Point defects in crystals that contain tantalum and their density of states near the Fermi level, outward shift of the neighbours and maximum shift of a host atom

Calculations with the unnamed code at the r2SCAN level furnish the density of states near the Fermi level, outward shift of the neighbours and maximum shift of a host atom of the 11 point defects in crystals that contain tantalum collected in the following table.

| crystal | crystal structure | defect | DOS within 0.4 eV of the Fermi level (states/eV per atom) | mean outward shift of neighbours (Å) | max. shift of a host atom (Å) |
|---|---|---|---|---|---|
| TaC | rock salt | C vacancy, cell of 31 atoms | 0.305 | 0.02 | 0.021 |
| TaWMoN3 | R3 | Ta-on-Mo antisite, cell of 24 atoms | 0.425 | -0.02 | 0.029 |
| Ta2VB6 | R-3m | V vacancy, cell of 35 atoms | 0.317 | -0.03 | 0.032 |
| Ta8W | I4/mmm | W-on-Ta antisite (14-fold site), cell of 27 atoms | 1.126 | -0.01 | 0.042 |
| TaNb3AsP3 | Cm | P vacancy (site 3 of 3), cell of 23 atoms | 0.361 | 0.02 | 0.051 |
| HfTa4C5 | R-3m | Hf vacancy, cell of 39 atoms | 0.265 | 0.06 | 0.096 |
| TaW2Mo2N5 | P-6m2 | Ta vacancy, cell of 39 atoms | 0.452 | 0.06 | 0.120 |
| Zr2Ta5C7 | C2/m | Zr vacancy, cell of 27 atoms | 0.223 | 0.03 | 0.152 |
| TaNbCN | Pmm2 | Ta vacancy (next to 4 C and 2 N), cell of 31 atoms | 0.446 | 0.15 | 0.176 |
| Ta2F | Fmmm | Ta vacancy, cell of 35 atoms | 0.557 | 0.11 | 0.381 |
| TaSi2C3 | P3m1 | Si vacancy (site 2 of 4), cell of 47 atoms | 0.205 | 0.31 | 0.477 |

Taken as a whole, the table shows the outward shift of the neighbours increasing with the maximum shift of a host atom, albeit not in every case. The tendency does not hold for the V vacancy in Ta2VB6 and the C vacancy in TaC. Although the maximum shift of a host atom of the V vacancy in Ta2VB6 is larger (0.032 Å as against 0.021 Å), its outward shift of the neighbours of -0.03 Å is smaller than the 0.02 Å of the C vacancy in TaC.